Results for crystals of space group Pa-3 that contain sulfur: density and lattice parameter a

For each of 11 crystals of space group Pa-3 that contain sulfur, the workflow calculated the density and lattice parameter a with MACE-MPA-0, using MACE. The results are collected in the following table.

```json
[
  {"crystal": "HfS2O6", "density (g/cm³)": 3.8, "a (Å)": 8.42},
  {"crystal": "HgS2", "density (g/cm³)": 6.4, "a (Å)": 6.50},
  {"crystal": "SnS2", "density (g/cm³)": 4.6, "a (Å)": 6.41},
  {"crystal": "PdS2", "density (g/cm³)": 5.4, "a (Å)": 5.93},
  {"crystal": "PtS2", "density (g/cm³)": 8.4, "a (Å)": 5.91},
  {"crystal": "VS2", "density (g/cm³)": 4.0, "a (Å)": 5.78},
  {"crystal": "RuS2", "density (g/cm³)": 6.0, "a (Å)": 5.69},
  {"crystal": "OsS2", "density (g/cm³)": 9.3, "a (Å)": 5.66},
  {"crystal": "NiS2", "density (g/cm³)": 4.6, "a (Å)": 5.61},
  {"crystal": "MnS2", "density (g/cm³)": 4.8, "a (Å)": 5.48},
  {"crystal": "FeS2", "density (g/cm³)": 5.0, "a (Å)": 5.42}
]
```

The highest density in this set belongs to OsS2 (9.3 g/cm³), and the lowest density belongs to HfS2O6 (3.8 g/cm³). Within this set of crystals, the lattice parameter a does not depend on the density in any evident manner.